# Table of electron affinity and mean nearest-neighbour distance: films that contain barium

This table holds calculated electron affinity and mean nearest-neighbour distance for 8 films that contain barium. The calculations were done in GPAW 26.7.0 at the r2SCAN level.

\begin{tabular}{lrrrr}
\hline
crystal & crystal structure & film & electron affinity (eV) & mean nearest-neighbour distance (Å) \\
\hline
Ba2Si(111) & antifluorite & 4.6 Å & 1.74 & 3.507 \\
BaSnS2(010) & P2\_1/c & 6.2 Å & 1.62 & 2.681 \\
BaO(001) & rock salt & 8.4 Å & 0.80 & 2.705 \\
BaCl2(001) & Pnma & 4.7 Å & 1.86 & 3.051 \\
BaCdAsF(100) & P4/nmm & 6.6 Å & 2.70 & 2.614 \\
BaSe(001) & rock salt & 10.0 Å & 2.05 & 3.286 \\
BaS(001) & rock salt & 19.3 Å & 1.98 & 3.178 \\
BaAgAs(11-20) & P6\_3/mmc & 6.8 Å & 3.50 & 2.816 \\
\hline
\end{tabular}

In this table, the mean nearest-neighbour distance and the electron affinity show no clear relation. No crystal in the table exceeds the electron affinity of BaAgAs(11-20), which is 3.50 eV, and none falls below that of BaO(001), which is 0.80 eV.